**Density and mean nearest-neighbour distance for a set of crystals that contain silicon**

In this exercise we work with 10 crystals that contain silicon, whose density and mean nearest-neighbour distance were computed at the LDA level in VASP 6.6.1. Only the mean atomic mass was obtained without calculation, simply from the formula.

```
crystal      structure  density (g/cm³)  mean nearest-neighbour distance (Å)  mean atomic mass (u)
IrSi             P2_13             13.9                               2.4613                   110
Ta2Si2Ge3C        Cmm2              8.6                               2.2731                    81
Ni2PtSi3         P-4m2              8.3                               2.3175                    66
PdSi              Pmmn              8.1                               2.4837                    67
CoNiPtSi6         Imm2              6.6                               2.3155                    53
TiNiSi2         P4/mmm              5.5                               2.5534                    41
SiGe5Sn2          Aem2              5.3                               2.4684                    79
SiGe6Sn             Cm              5.1                               2.4466                    73
Zn2Si2SbAs3         C2              5.0                               2.3991                    67
SiC7             P-43m              3.5                               1.6170                    14
```

Plotted against each other, mean atomic mass and mean nearest-neighbour distance would show no clear trend in this table. Of all entries, TiNiSi2 shows the largest mean nearest-neighbour distance (2.5534 Å), while SiC7 shows the smallest (1.6170 Å).